The table below gives the maximum atomic spin moment, formation energy and volume per atom of 13 crystals that contain oxygen, all calculated with PBE+U in VASP.

<table>
<tr><th>crystal</th><th>max. spin moment of an atom (μB)</th><th>formation energy (eV/atom)</th><th>volume per atom (Å³)</th></tr>
<tr><td>Nb2Mn2O7 (Fd-3m)</td><td>4.67</td><td>-2.600</td><td>12.8</td></tr>
<tr><td>Mn4CrGaO7 (P6_3/mmc)</td><td>4.56</td><td>-2.043</td><td>12.7</td></tr>
<tr><td>BaTiFe2O6 (R-3c)</td><td>4.25</td><td>-2.571</td><td>14.8</td></tr>
<tr><td>K2LiFeO3 (Cmme)</td><td>4.09</td><td>-1.765</td><td>15.3</td></tr>
<tr><td>CsMnSe2O8 (C2)</td><td>3.94</td><td>-1.495</td><td>18.9</td></tr>
<tr><td>Sr3MnGe2O9 (C2/c)</td><td>2.98</td><td>-2.607</td><td>16.6</td></tr>
<tr><td>Ba2CrGaO5 (Imma)</td><td>2.94</td><td>-2.661</td><td>14.9</td></tr>
<tr><td>CrTlAgO3 (Pnma)</td><td>2.89</td><td>-1.288</td><td>14.3</td></tr>
<tr><td>SrCrI6O18 (R3)</td><td>2.17</td><td>-1.163</td><td>15.8</td></tr>
<tr><td>Cs2Ni2Ge2O7 (P-31m)</td><td>1.81</td><td>-1.682</td><td>13.9</td></tr>
<tr><td>VGa2Ni3O8 (R-3m)</td><td>1.77</td><td>-1.903</td><td>10.5</td></tr>
<tr><td>BaVOF4 (Fdd2)</td><td>1.07</td><td>-3.476</td><td>15.1</td></tr>
<tr><td>NaLiVO3 (C2/m)</td><td>0.99</td><td>-2.323</td><td>10.3</td></tr>
</table>

Of all the crystals here, CsMnSe2O8 has the largest volume per atom (18.9 Å³) and NaLiVO3 the smallest (10.3 Å³). Comparing maximum atomic spin moment with volume per atom across these crystals, I find no recognisable pattern. Compare K2LiFeO3 and BaVOF4: nearly equal in volume per atom (15.3 Å³, 15.1 Å³), yet clearly apart in maximum atomic spin moment (4.09 μB, 1.07 μB). Calculations of this kind can't tell us whether all of these crystals can actually be made, and some of them exist only on paper.